**Table of maximum gap near the Fermi level and maximum atomic spin moment for point defects in crystals that contain magnesium**

This entry records maximum gap near the Fermi level and maximum atomic spin moment of 12 point defects in crystals that contain magnesium. The values were calculated with LDA, using VASP. These calculations used structures relaxed previously with r2SCAN.

| crystal | crystal structure | defect | max. gap near the Fermi level (eV) | max. spin moment of an atom (μB) |
|---|---|---|---|---|
| Mg2ZnCd3O6 | Cm | Ag-doped, cell of 24 atoms | 0.260 | 0.25 |
| La2MgCoO6 | R-3 | Ir-doped, cell of 40 atoms | 0.580 | 1.09 |
| Mg3BN3 | P4/mmm | Mg vacancy (5-fold site), cell of 55 atoms | 0.775 | 0.27 |
| MgSe | wurtzite | Si-doped, cell of 72 atoms | 0.964 | 0.40 |
| Mg3Zn5O8 | Cm | Ag-doped, cell of 32 atoms | 0.994 | 0.29 |
| MgMnO3 | R-3 | Zn-doped, cell of 40 atoms | 1.482 | 2.57 |
| MgTe | wurtzite | Ti-doped, cell of 48 atoms | 1.882 | 1.51 |
| MgH2 | rutile | H vacancy, cell of 47 atoms | 2.060 | 0.03 |
| MgSiN2 | Pna2_1 | V-doped, cell of 32 atoms | 2.565 | 0.89 |
| MgCN2 | R-3m | Se-doped, cell of 64 atoms | 2.975 | 0.22 |
| MgO | rock salt | Re-doped, cell of 54 atoms | 3.312 | 0.79 |
| KNaMg2F6 | P4/mmm | 8.33% O | 4.773 | 0.68 |

In this set, maximum atomic spin moment and maximum gap near the Fermi level appeared unrelated.